Films that contain titanium and their surface energy and mean nearest-neighbour distance

The table below lists the surface energy and mean nearest-neighbour distance of 13 films that contain titanium, calculated with PET-OMat-S in UPET 0.3.1.

```
crystal         crystal structure    film  surface energy (J/m²)  mean nearest-neighbour distance (Å)
TiMo(110)               CsCl type   8.8 Å                  1.898                                 2.65
TiAlAs(010)                  Fdd2  11.1 Å                  1.352                                 2.62
TiMo2(010)                 P2_1/m   8.8 Å                  2.370                                 2.61
Ti2Cu(100)                 I4/mmm   4.3 Å                  1.981                                 2.61
TiPd3(0001)              P6_3/mmc   4.5 Å                  1.485                                 2.56
TiNi(010)                  P2_1/m  11.9 Å                  2.046                                 2.47
Ti2SeS(11-20)               P-6m2  11.5 Å                  0.909                                 2.45
Ti2SiC(010)                Pmc2_1  14.1 Å                  1.948                                 2.18
TiTaC2(110)                P4/mmm  13.3 Å                  1.375                                 2.15
Ti2CN(010)                   C2/m   4.5 Å                  3.265                                 2.08
TiTaC(11-20)                 P3m1   4.6 Å                  2.811                                 2.06
Sr2ZrTiO6(100)               I4/m   5.7 Å                  0.818                                 2.03
TiRuO4(100)                  Cmmm   9.7 Å                  1.011                                 1.92
```

The highest surface energy in the table belongs to Ti2CN(010) (3.265 J/m²), the lowest to Sr2ZrTiO6(100) (0.818 J/m²). There is no clear tendency between mean nearest-neighbour distance and surface energy among these crystals.